**Crystals of space group Imm2 compared by effective electron mass and density**

Below you will find 10 crystals of space group Imm2, each with its effective electron mass and density. These numbers were calculated, not measured: the method is PBE+D3(BJ), and the program is the unnamed code.

```
crystal,electron mass (mₑ),density (g/cm³)
Ga3AlN4,0.18,4.6
Li3AgAuBr5,0.40,5.6
Li3AgAuH5,0.41,6.0
GaB3P2N2,0.54,2.8
AlB3P2N2,0.55,2.2
Li3AgAuCl5,0.57,4.5
Cs5RbO6,0.60,4.5
CsRbO2,0.61,4.3
W3MoO8,0.65,9.3
CsRb5O6,0.66,4.0
```

- The highest density belongs to W3MoO8 (9.3 g/cm³), and the lowest to AlB3P2N2 (2.2 g/cm³).
- Knowing the effective electron mass of a crystal here does not tell you much about its density.
- A similar effective electron mass does not mean a similar density: W3MoO8 and CsRb5O6 have 0.65 mₑ and 0.66 mₑ, but 9.3 g/cm³ and 4.0 g/cm³.
- The 3 crystals that contain nitrogen have a mean density of 3.2 g/cm³. For the others, the mean is 5.5 g/cm³.